# Density of states near the Fermi level and defect formation energy for aluminium vacancies

The table lists 12 aluminium vacancies with their density of states near the Fermi level and defect formation energy, calculated with PBEsol in VASP.

```
crystal      crystal structure                                                                                 defect  DOS within 0.4 eV of the Fermi level (states/eV per atom)  defect formation energy (eV)
Al3Ni                     Cmmm                                   Al vacancy (next to 8 Al and 4 Ni), cell of 47 atoms                                                      0.402                          0.39
Al5Ga                     C2/m                                             Al vacancy (site 3 of 3), cell of 35 atoms                                                      0.402                          0.64
Ca2Al3As3                 P4mm                                            Al vacancy (10-fold site), cell of 31 atoms                                                      0.298                          0.66
Al                         fcc                                                           Al vacancy, cell of 35 atoms                                                      0.414                          0.71
AlGa3PN3                  P3m1                                                           Al vacancy, cell of 31 atoms                                                      0.091                          1.12
Nb2Al                 P6_3/mmc                                                           Al vacancy, cell of 35 atoms                                                      0.658                          1.16
TiTaAl4                   Amm2                                             Al vacancy (site 2 of 4), cell of 35 atoms                                                      0.445                          1.71
TaNb2Al12Mo               Pmmm                                             Al vacancy (site 6 of 6), cell of 31 atoms                                                      0.290                          2.19
Al6CoNiCu2                P3m1                             Al vacancy (next to 6 Al, 4 Cu and 1 Ni), cell of 29 atoms                                                      0.328                          2.40
ZrAl3                   I4/mmm                                             Al vacancy (site 2 of 3), cell of 39 atoms                                                      0.317                          2.46
Al3Pt2                   P-3m1  Al vacancy (11-fold site), −0.8% biaxial strain in the (0001) plane, cell of 44 atoms                                                      0.229                          2.77
TiAl2CoNi2                Amm2                       Al vacancy (next to 4 Al, 4 Co, 4 Ni and 2 Ti), cell of 23 atoms                                                      0.694                          3.07
```

Of all entries, the density of states near the Fermi level is highest for the Al vacancy in TiAl2CoNi2, at 0.694 states/eV per atom, and lowest for the Al vacancy in AlGa3PN3, at 0.091 states/eV per atom. In this set, the defect formation energy and the density of states near the Fermi level appear unrelated.

The defects are neutral, and their energies are for atoms exchanged with the pure elements.